# Table of density of states near the Fermi level and maximum zone-centre phonon frequency without LO shift for crystals that contain tin

This table covers 10 crystals that contain tin. For each crystal it gives the density of states near the Fermi level and maximum zone-centre phonon frequency without LO shift. The values come from calculations with rev-vdW-DF2, run in VASP 6.6.1.

| crystal | DOS within 0.2 eV of the Fermi level (states/eV per atom) | max. phonon at Γ, no LO shift (cm⁻¹) |
|---|---|---|
| SnS (P6_3mc) | 0.077 | 260.71 |
| CdSnBiSb (Pmm2) | 0.460 | 113.66 |
| CdSn3O4 (P4mm) | 0.067 | 511.44 |
| SnS2 (P6_3/mmc) | 0.238 | 340.00 |
| CuPd2Sn (P4/mmm) | 0.411 | 199.41 |
| MoSnS4 (P-3m1) | 0.237 | 374.86 |
| PdSn2 (I4/mmm) | 0.507 | 121.70 |
| CdSnTeSe (R3m) | 0.161 | 169.30 |
| ZnSnS2 (P4mm) | 0.179 | 275.92 |
| SiSnN2 (P-6m2) | 0.540 | 765.96 |

Sorting these crystals by density of states near the Fermi level gives no clear pattern in the maximum zone-centre phonon frequency without LO shift.